This table holds calculated maximum gap near the Fermi level, substitution energy and change in volume per atom for 14 point defects in crystals that contain silicon. The method was r2SCAN, and the unnamed program.

\begin{tabular}{lrrrrr}
\hline
crystal & crystal structure & defect & max. gap near the Fermi level (eV) & substitution energy (eV) & change in volume (\%) \\
\hline
ZnCu2SiS4 & Pmn2\_1 & Ge-doped, cell of 32 atoms & 1.438 & 1.0 & 0.875 \\
SiO2 & C2/c & Bi-doped, cell of 24 atoms & 4.168 & 7.8 & 4.661 \\
SiGe5N8 & Cc & O-doped, cell of 28 atoms & 2.760 & 0.0 & 1.930 \\
Mg2SiO4 & spinel & Sb-doped, cell of 56 atoms & 1.616 & 8.4 & 3.633 \\
Si4Ge & R-3m & B-doped, cell of 40 atoms & 0.649 & 1.0 & -2.189 \\
HfSi5C6 & Pm & B-doped, cell of 24 atoms & 0.963 & 2.0 & 1.959 \\
SiGe3 & P2/m & P-doped, cell of 32 atoms & 0.201 & 0.5 & -0.414 \\
ZrHfSiGeO8 & I-4 & Nb-doped, cell of 48 atoms & 2.855 & 3.5 & -0.543 \\
SiGeO4 & Cmmm & Ga-doped, cell of 48 atoms & 3.927 & 4.4 & 1.716 \\
ZnCu2SiSe4 & I-4 & Ga-doped, cell of 32 atoms & 0.783 & 1.6 & 1.416 \\
Zn2SiGeAs4 & I-4 & In-doped, cell of 32 atoms & 0.869 & 0.4 & 1.944 \\
Cu2SiS3 & Cc & Sn-doped, cell of 36 atoms & 0.991 & 0.9 & 2.371 \\
CuAgHgSiSe4 & I-4 & Cd-doped, cell of 32 atoms & 0.242 & -1.0 & -0.117 \\
SiN2 & Pa-3 & Sn-doped, cell of 48 atoms & 5.261 & 4.8 & 2.950 \\
\hline
\end{tabular}

Of all entries, Sb-doped Mg2SiO4 has the highest substitution energy (8.4 eV) and Cd-doped CuAgHgSiSe4 the lowest (-1.0 eV). As a tendency, the crystals whose maximum gap near the Fermi level is larger also show a higher substitution energy. Compared with Ga-doped ZnCu2SiSe4, O-doped SiGe5N8 has a larger maximum gap near the Fermi level, 2.760 eV against 0.783 eV. Its substitution energy, however, is lower: 0.0 eV against 1.6 eV. The 4 crystals that contain oxygen have a mean substitution energy of 6.0 eV. The others have a mean of 1.1 eV. Defect energies are for neutral defects, with atoms exchanged against the pure elements.